Calculated substitution energy and change in volume per atom of point defects in crystals that contain lead

The following table gathers calculated substitution energy and change in volume per atom for 9 point defects in crystals that contain lead. The calculations were performed in UPET 0.3.1 at the PET-OMat-S level.

```
crystal,crystal structure,defect,substitution energy (eV),change in volume (%)
Si5PbC6,Cm,"Ge-doped, cell of 24 atoms",1.02,1.153
PbS,rock salt,"Se-doped, cell of 32 atoms",0.03,0.742
MgPbSe2,R-3m,"Ag-doped, cell of 28 atoms",2.38,0.310
Pb6Te5Se,P-3m1,"Bi-doped, cell of 36 atoms",0.70,0.263
MgPbTeSe,R3m,"Bi-doped, cell of 28 atoms",0.82,0.170
SiGe2Pb,R3m,"P-doped, cell of 28 atoms",0.42,-0.344
PbTe,rock salt,"S-doped, cell of 32 atoms",-0.13,-0.551
PbF2,Pnma,"Bi-doped, cell of 24 atoms",1.94,-1.509
HfPbO3,R3c,"Ag-doped, cell of 30 atoms",2.53,-2.762
```

Within this table, the substitution energy and the change in volume per atom show no clear relation to one another. The change in volume per atom ranges from -2.762 % for Ag-doped HfPbO3 to 1.153 % for Ge-doped Si5PbC6. Only neutral defects are considered here, and their energies assume that atoms are exchanged with the pure elements.